The table lists the mean nearest-neighbour distance and density of 8 crystals that contain antimony, calculated with PBEsol in Quantum ESPRESSO. Unlike the other columns, the mean atomic mass follows directly from the formula.

```
crystal               mean nearest-neighbour distance (Å)  mean atomic mass (u)  density (g/cm³)
WSb2 (Pnnm)                                         2.741                 142.5            10.52
Cd2Sb2O7 (Fd-3m)                                    2.053                  52.8             6.99
Ga3SbN4 (P-43m)                                     2.017                  48.4             6.14
Al2GaInSb2As2 (Fmm2)                                2.544                  79.0             4.86
Cs2CuSbF6 (P4/mmm)                                  2.330                  56.5             4.84
Na2LiSbO4 (P-6m2)                                   2.069                  29.8             3.80
Al8SbAs2P5 (R3m)                                    2.395                  40.1             3.03
NaCaSb (P4/nmm)                                     3.085                  61.6             3.03
```

The table shows a tendency for the mean nearest-neighbour distance to increase with the mean atomic mass. Compare Cd2Sb2O7 with Al8SbAs2P5: Cd2Sb2O7 has the higher mean atomic mass (52.8 u versus 40.1 u) but the smaller mean nearest-neighbour distance (2.053 Å versus 2.395 Å). Ga3SbN4 and Na2LiSbO4 also break the tendency: Ga3SbN4 has the higher mean atomic mass (48.4 u against 29.8 u), yet its mean nearest-neighbour distance is smaller than that of Na2LiSbO4 (2.017 Å against 2.069 Å). NaCaSb has the largest mean nearest-neighbour distance in the table, 3.085 Å, and Ga3SbN4 the smallest, 2.017 Å.